## Point defects in crystals that contain oxygen: maximum atomic spin moment and maximum gap near the Fermi level

The table below lists the maximum atomic spin moment and maximum gap near the Fermi level of 14 point defects in crystals that contain oxygen. I calculated all values with PW91 in SIESTA 5.4.2. I used crystal structures that had already been relaxed with PBEsol.

| crystal | crystal structure | defect | max. spin moment of an atom (μB) | max. gap near the Fermi level (eV) |
|---|---|---|---|---|
| ZnGa2O4 | spinel | Au-doped, cell of 28 atoms | 0.483 | 0.830 |
| Li2TaNbO6 | R3 | Li vacancy (site 2 of 2), cell of 39 atoms | 0.067 | 4.053 |
| CuCrO2 | C2/m | Cr-on-Cu antisite, cell of 32 atoms | 3.884 | 0.748 |
| NiO | R-3m | O vacancy, cell of 27 atoms | 1.352 | 0.533 |
| LiSiBO4 | I-4 | B-on-Si antisite, cell of 35 atoms | 0.185 | 6.363 |
| HfTiPb2O6 | P4mm | Ti vacancy, cell of 39 atoms | 0.868 | 2.215 |
| Cr2O3 | R-3c | O interstitial, cell of 41 atoms | 2.589 | 1.529 |
| Ti2CoNiO6 | R3 | Co-on-Ti antisite (site 1 of 2), cell of 40 atoms | 2.607 | 0.230 |
| YTaO4 | P2/c | Y vacancy, cell of 23 atoms | 0.533 | 3.085 |
| MgZn5O6 | R3 | Zn vacancy (site 1 of 3), cell of 23 atoms | 0.357 | 1.549 |
| BaMnO3 | P6_3mc | Mn vacancy, cell of 29 atoms | 2.618 | 0.541 |
| ZrHfO4 | P2_1 | 12.5% N | 0.673 | 1.997 |
| AlInO3 | R3c | Pb-doped, cell of 40 atoms | 0.229 | 1.079 |
| CO2 | P3_121 | Ga-doped, cell of 27 atoms | 0.131 | 5.890 |

Of all the crystals in the table, the Cr-on-Cu antisite in CuCrO2 has the largest maximum atomic spin moment, 3.884 μB. The smallest maximum atomic spin moment, 0.067 μB, belongs to the Li vacancy in Li2TaNbO6. I see a general tendency for the maximum atomic spin moment to be smaller when the maximum gap near the Fermi level is larger. It is a tendency, not a law. The rule does not hold for the Ti vacancy in HfTiPb2O6 compared with Pb-doped AlInO3. Its maximum gap near the Fermi level is larger (2.215 eV versus 1.079 eV), but its maximum atomic spin moment is larger (0.868 μB versus 0.229 μB). The maximum gap near the Fermi level barely separates the O interstitial in Cr2O3 (1.529 eV) from the Zn vacancy in MgZn5O6 (1.549 eV). The maximum atomic spin moment does, at 2.589 μB against 0.357 μB.